## Data for films with (100) faces: maximum atomic spin moment and mean nearest-neighbour distance

Listed below are the maximum atomic spin moment and mean nearest-neighbour distance of 8 films with (100) faces. All values were obtained from calculations with PBEsol in the unnamed plane-wave code.

| crystal | crystal structure | film | max. spin moment of an atom (μB) | mean nearest-neighbour distance (Å) |
|---|---|---|---|---|
| CoRh(100) | C2/m | 8.3 Å | 1.9 | 2.4692 |
| Fe3CoNi3(100) | Imm2 | 3.7 Å | 2.8 | 2.3314 |
| CaMnBi2(100) | P4/nmm | 4.5 Å | 3.6 | 2.8998 |
| MnFeB2(100) | Pmn2_1 | 4.4 Å | 2.3 | 1.9223 |
| Co4NiPd2(100) | – | 10 Å, Ni at the surface | 1.9 | 2.4212 |
| Mn5Fe3Os2B10(100) | – | 7 Å, Os at the surface | 2.5 | 1.9497 |
| Mn2Fe2Co(100) | C2/m | 5.7 Å | 2.9 | 2.3913 |
| CrNi3(100) | I4/mmm | 6.9 Å | 2.6 | 2.3912 |

No consistent connection is found between the mean nearest-neighbour distance and the maximum atomic spin moment of the crystals listed.